The table below lists the maximum atomic spin moment and density of states near the Fermi level of 12 crystals that contain iron, calculated with r2SCAN in VASP. The structures used here come from an earlier relaxation with PBE.

```
crystal       structure  max. spin moment of an atom (μB)  DOS within 0.2 eV of the Fermi level (states/eV per atom)
GaFe2B2            Cmmm                               1.6                                                        0.2
FeCu3Sb2           P4mm                               2.9                                                        0.4
MgFeO2             R-3m                               3.6                                                        0.4
LuFePt             Imma                               2.8                                                        0.6
MnFe6Pt            Cmmm                               3.2                                                        0.6
MnFe4Pd3Pt2          Pm                               4.0                                                        0.6
FePd3        Cu3Au type                               3.5                                                        0.6
Mn3GaFe3Ge         P4mm                               3.0                                                        0.7
Fe2Co2NiPd3        P2/m                               3.2                                                        0.7
FePb              P2_13                               3.0                                                        0.7
Mn2Fe3             Immm                               3.1                                                        0.9
Fe5Pt2Ru           Cmmm                               3.1                                                        1.0
```

Knowing the density of states near the Fermi level of a crystal in this table tells you little about its maximum atomic spin moment. On average, the maximum atomic spin moment comes to 3.6 μB for the 3 crystals that contain palladium and to 2.9 μB for the remaining ones. Looking at the maximum atomic spin moment, GaFe2B2 is at the low end of the table with 1.6 μB and MnFe4Pd3Pt2 at the high end with 4.0 μB.